## Crystals of space group Immm and their calculated density of states near the Fermi level and volume per atom

Below are calculated values of the density of states near the Fermi level and volume per atom for 11 crystals of space group Immm, obtained with r2SCAN in VASP.

| crystal | DOS within 0.2 eV of the Fermi level (states/eV per atom) | volume per atom (Å³) |
|---|---|---|
| Sr2PdSe3 | 0.412 | 27.2 |
| K2Au3 | 0.197 | 27.1 |
| PtGe2Te3 | 0.386 | 24.1 |
| Ta2Nb3P5 | 0.624 | 16.4 |
| Hf3AlN2 | 0.279 | 14.7 |
| Ag3H2S | 0.112 | 14.3 |
| Zr3CN2 | 0.276 | 12.4 |
| Hf3CN2 | 0.242 | 11.8 |
| ZrMo2N3 | 0.471 | 10.9 |
| Ti3CN2 | 0.351 | 9.7 |
| Ti2MoN3 | 0.423 | 9.7 |

Sorting the crystals by volume per atom gives no clear ordering of the density of states near the Fermi level. Each step down the group decreases the density of states near the Fermi level, as the series Ti3CN2 0.351 states/eV per atom, Zr3CN2 0.276 states/eV per atom, Hf3CN2 0.242 states/eV per atom shows.